Computed volume per atom and minimum optical phonon frequency of selected crystals of space group P4/nmm that contain sulfur

The volume per atom and minimum optical phonon frequency given here for 8 crystals of space group P4/nmm that contain sulfur are calculated values (PET-MAD-S 1.6, UPET 0.3.1).

| crystal | volume per atom (Å³) | min. optical phonon at Γ (cm⁻¹) |
|---|---|---|
| Ge2SeS | 22.44 | -133 |
| WS3 | 28.28 | -107 |
| RbAgS | 25.60 | 57 |
| LaCuSO | 16.75 | 61 |
| LiLaSO | 17.64 | 86 |
| NaCuS | 16.55 | 93 |
| HfSiS | 16.56 | 103 |
| ZrSiS | 17.08 | 133 |

- Among the listed crystals, the minimum optical phonon frequency is highest for ZrSiS (133 cm⁻¹) and lowest for Ge2SeS (-133 cm⁻¹).
- A higher minimum optical phonon frequency is mostly accompanied by a smaller volume per atom in this table.
- Although the minimum optical phonon frequency of ZrSiS (133 cm⁻¹) is higher than that of NaCuS (93 cm⁻¹), the volume per atom of ZrSiS (17.08 Å³) is larger than that of NaCuS (16.55 Å³).

In this table, a negative frequency represents an imaginary frequency, which shows that the structure is not stable in this configuration.